Here we have 13 crystals of four elements, and for each of them the effective electron mass, band gap, mean nearest-neighbour distance and maximum zone-centre phonon frequency without LO shift as calculated with r2SCAN+rVV10. The calculations were run in the unnamed code.

```
crystal              electron mass (mₑ)  band gap (eV)  mean nearest-neighbour distance (Å)  max. phonon at Γ, no LO shift (cm⁻¹)
GaTlSeS (P-6m2)                     0.1          0.701                                2.532                                319.01
AlInBN3 (P3m1)                      0.3          1.407                                1.753                               1113.35
TaAlPb2O6 (Fm-3m)                   0.3          3.165                                2.098                                842.56
TaInGe2O6 (P4/mmm)                  0.3          1.022                                2.112                                831.63
ScAlGa2O6 (P-6m2)                   0.3          3.307                                1.945                                846.20
RbKAl2Br8 (Cmmm)                    0.4          2.881                                2.695                                327.55
Cs2Pb2I3Cl3 (P-4m2)                 0.4          1.941                                3.165                                219.15
RbKAl2H8 (Cmmm)                     0.4          3.004                                1.887                               1840.06
TiSnPb2O6 (P4mm)                    0.5          2.786                                2.049                                772.27
RbKAl2F8 (Cmmm)                     0.5          8.171                                1.964                                675.92
RbKAl2Cl8 (Cmmm)                    0.5          4.439                                2.506                                406.17
LiBiBr2Cl2 (Cmmm)                   0.6          2.990                                2.689                                269.16
Ba3HfTi2O9 (P4mm)                   0.7          2.206                                2.156                                726.18
```

On the whole, crystals with a larger mean nearest-neighbour distance have a lower maximum zone-centre phonon frequency without LO shift, though there are exceptions. The tendency does not always hold. For TaInGe2O6 the mean nearest-neighbour distance is 2.112 Å, for RbKAl2F8 it is 1.964 Å. The maximum zone-centre phonon frequency without LO shift of TaInGe2O6 is 831.63 cm⁻¹, which is higher than the 675.92 cm⁻¹ of RbKAl2F8. If we separate out the 3 crystals that contain chlorine, their mean maximum zone-centre phonon frequency without LO shift is 298.16 cm⁻¹, against 829.47 cm⁻¹ for the rest. Of all the crystals listed, RbKAl2H8 has the highest maximum zone-centre phonon frequency without LO shift (1840.06 cm⁻¹) and Cs2Pb2I3Cl3 the lowest (219.15 cm⁻¹).

These results say nothing about whether every crystal here can be made, and some of them exist only on paper.